The net spin moment per atom outside the frozen 4f shells and lattice parameter a of 7 crystals of space group P6_3/mcm that contain bismuth were calculated with PBE, using VASP 6.6.1, and are given in the table. Mean atomic mass is taken from the formula alone.

| crystal | net moment per atom, without frozen 4f (μB) | a (Å) | mean atomic mass (u) |
|---|---|---|---|
| Pr3MnBi5 | 0.38 | 9.693 | 169.17 |
| Nd3MnBi5 | 0.38 | 9.641 | 170.28 |
| Tb3MnBi5 | 0.37 | 9.451 | 175.18 |
| Tb5MnBi3 | 0.34 | 9.403 | 164.06 |
| Sm3VBi5 | 0.16 | 9.529 | 171.88 |
| Tb5CoBi3 | 0.02 | 9.339 | 164.50 |
| Dy3CoBi5 | 0.00 | 9.252 | 176.81 |

A larger net spin moment per atom outside the frozen 4f shells generally goes with a larger lattice parameter a here, though not in every case. Tb3MnBi5 and Sm3VBi5 go against this: Tb3MnBi5 has the larger net spin moment per atom outside the frozen 4f shells (0.37 μB against 0.16 μB) but the smaller lattice parameter a (9.451 Å against 9.529 Å). Crystals that contain manganese (4 of them) average 9.547 Å in lattice parameter a. The others average 9.373 Å. The lattice parameter a of Pr3MnBi5, 9.693 Å, is the largest in the table. That of Dy3CoBi5, 9.252 Å, is the smallest.